This table holds maximum shift of a host atom and outward shift of the neighbours of 8 point defects in crystals that contain bismuth, each computed with PBE+D3(BJ) using VASP.

```
crystal      crystal structure                                             defect  max. shift of a host atom (Å)  mean outward shift of neighbours (Å)
Bi2Sb2Te3S3                 Cm          S vacancy (1-fold site), cell of 29 atoms                            0.4                                 -0.36
Bi6TeSe5                  P3m1         Se vacancy (site 2 of 5), cell of 35 atoms                            0.3                                 -0.25
Bi3SbTe6                   R3m  Sb-on-Bi antisite (site 3 of 3), cell of 30 atoms                            0.1                                 -0.06
BiSbTe3                     Cm         Bi vacancy (site 1 of 3), cell of 29 atoms                            0.5                                 -0.02
BiSbTe2                   P3m1  Te-on-Bi antisite (site 1 of 3), cell of 36 atoms                            0.1                                 -0.02
BiSe                     P-3m1  Se-on-Bi antisite (site 3 of 3), cell of 36 atoms                            0.1                                  0.05
BiI                       C2/m   I-on-Bi antisite (3-fold site), cell of 24 atoms                            0.7                                  0.14
PdBi2                   I4/mmm                Bi-on-Pd antisite, cell of 27 atoms                            0.2                                  0.19
```

The outward shift of the neighbours spans -0.36 Å (the S vacancy in Bi2Sb2Te3S3) to 0.19 Å (the Bi-on-Pd antisite in PdBi2). Knowing the maximum shift of a host atom of a crystal here says little about its outward shift of the neighbours. The mean outward shift of the neighbours is -0.14 Å among the 5 crystals that contain tellurium and 0.13 Å among the rest.